### Results for crystals of four elements: mean nearest-neighbour distance and formation energy

The table below lists the mean nearest-neighbour distance and formation energy of 9 crystals of four elements, calculated with LDA in GPAW.

| crystal | mean nearest-neighbour distance (Å) | formation energy (eV/atom) |
|---|---|---|
| Cs2Sn2Br3Cl3 (Cm) | 2.959 | −1.5474 |
| ScFeAsO (P4/nmm) | 2.168 | −1.9233 |
| Y2MnNiO6 (P-3m1) | 1.925 | −2.6730 |
| K2TaNbO6 (P4/mmm) | 2.131 | −2.9877 |
| LaYV2O8 (I-4m2) | 1.799 | −3.3407 |
| AlAgSeS (R3m) | 2.299 | −0.5734 |
| Cs2Cd2I3Br3 (R-3m) | 3.013 | −1.3762 |
| Na3LuY2S6 (C2/m) | 2.700 | −1.9885 |
| InGeBiS4 (I-4m2) | 2.641 | −0.3870 |

As a rule, though not in every case, the mean nearest-neighbour distance is larger where the formation energy is higher. For AlAgSeS and Cs2Sn2Br3Cl3 the pattern is reversed: AlAgSeS has the higher formation energy (−0.5734 eV/atom vs −1.5474 eV/atom) but the smaller mean nearest-neighbour distance (2.299 Å vs 2.959 Å). Averaged over the 4 crystals that contain oxygen, the formation energy is −2.7312 eV/atom. The remaining crystals average −1.1745 eV/atom.

These results say nothing about whether every crystal listed can actually be made. Some are known only as calculated structures.